A table of band gap and ionisation energy for films with (001) faces

In this example, VASP 6.6.1 and PBE were used to calculate the band gap and ionisation energy for 10 films with (001) faces, and the results are collected in the table below. For the geometry, the structures were taken as relaxed earlier with PBEsol.

| crystal | crystal structure | film | band gap (eV) | ionisation energy (eV) |
|---|---|---|---|---|
| Sc2AlN3(001) | Immm | 18.3 Å | 0.6 | 3.324 |
| SnTe(001) | rock salt | 9.4 Å | 0.2 | 4.029 |
| Si(001) | Cmcm | 19.0 Å, H-capped | 0.5 | 4.383 |
| Mg2ZnO3(001) | I4/mmm | 6.3 Å | 2.1 | 4.497 |
| ZrS2(001) | P2_1/c | 15.6 Å | 0.9 | 5.410 |
| Zr3Se2O4(001) | – | 8 Å, Se at the surface | 0.8 | 5.833 |
| SnSO(001) | P2_13 | 11.5 Å | 1.1 | 6.200 |
| CdSnO3(001) | C2/m | 14.1 Å | 0.9 | 6.906 |
| ZrO2(001) | P2_1/c | 10.4 Å | 3.6 | 7.010 |
| TiO2(001) | P2_1/c | 12.3 Å | 2.7 | 7.578 |

A quick scan shows that the ionisation energy ranges from 3.324 eV for Sc2AlN3(001) up to 7.578 eV for TiO2(001). As a general pattern, the ionisation energy tends to be higher where the band gap is larger. Some crystals may not follow it.

Looking closely, Mg2ZnO3(001) and CdSnO3(001) do not fit the pattern. The band gap is 2.1 eV for Mg2ZnO3(001) and 0.9 eV for CdSnO3(001), while the ionisation energy is 4.497 eV for Mg2ZnO3(001) and 6.906 eV for CdSnO3(001), so the ionisation energy of Mg2ZnO3(001) is lower. Splitting the table into two groups helps. Those that contain oxygen, 6 crystals in all, average 6.337 eV in ionisation energy, compared with 4.287 eV for the rest.